**Computed density, volume per atom and formation energy across crystals of two elements**

This table brings together the density, volume per atom and formation energy of 9 crystals of two elements. The numbers come from calculations with PBE in SIESTA. Since PBE usually gives slightly larger volumes than measured, the densities it gives are slightly too low.

| crystal | density (g/cm³) | volume per atom (Å³) | formation energy (eV/atom) |
|---|---|---|---|
| Zr3C (R-3c) | 6.23 | 19.04 | -0.452 |
| SnO2 (P3_221) | 4.77 | 17.50 | -1.182 |
| AlCu3 (Pmmn) | 7.27 | 12.43 | -0.225 |
| CuRh (Cmmm) | 10.29 | 13.43 | 0.140 |
| TiO2 (P6_222) | 2.21 | 20.01 | -3.065 |
| KI (CsCl type) | 3.35 | 41.11 | -1.719 |
| CdP2 (Pa-3) | 4.41 | 21.88 | 0.171 |
| Zr3N2 (R-3c) | 6.86 | 14.60 | -1.605 |
| VAs (Pnma) | 6.69 | 15.61 | -0.455 |

There is a general tendency for a larger volume per atom to come with a lower density, with some exceptions. Compare Zr3C with SnO2: the volume per atom is larger for Zr3C (19.04 Å³ against 17.50 Å³), while the density is higher (6.23 g/cm³ against 4.77 g/cm³). Why is Zr3C denser than SnO2 when its volume per atom is larger? Its atoms are heavier on average (71.42 u against 50.24 u), and that outweighs the extra volume. The highest density belongs to CuRh and the lowest density to TiO2, with 10.29 g/cm³ and 2.21 g/cm³ respectively.